Below are the maximum zone-centre phonon frequency without LO shift and Debye temperature of 9 crystals that contain cadmium. All values were calculated at the AM05 level with SIESTA 5.4.2.

| crystal | structure | max. phonon at Γ, no LO shift (cm⁻¹) | elastic Debye temperature (K) |
|---|---|---|---|
| Cd2TeSe | P3m1 | 178 | 163.46 |
| NaCd3 | Cu3Au type | 219 | 176.19 |
| InCd2AgSe4 | I-42m | 205 | 177.48 |
| CdCuS2 | P3m1 | 317 | 215.26 |
| LiLaCdSb2 | Pmmm | 382 | 230.07 |
| Zn2CdHgS4 | Cm | 325 | 241.82 |
| Cd2NF | R-3m | 400 | 288.81 |
| Ga2CdO4 | I-4 | 696 | 298.84 |
| Mg2ZnCdO4 | Pm | 574 | 389.80 |

At the upper end of the Debye temperature values is Mg2ZnCdO4 with 389.80 K. At the lower end is Cd2TeSe with 163.46 K. There is a general tendency for the maximum zone-centre phonon frequency without LO shift to be higher in crystals whose Debye temperature is higher, with some departures. An exception is InCd2AgSe4: its Debye temperature (177.48 K) is higher than that of NaCd3 (176.19 K), yet its maximum zone-centre phonon frequency without LO shift (205 cm⁻¹) is lower than that of NaCd3 (219 cm⁻¹).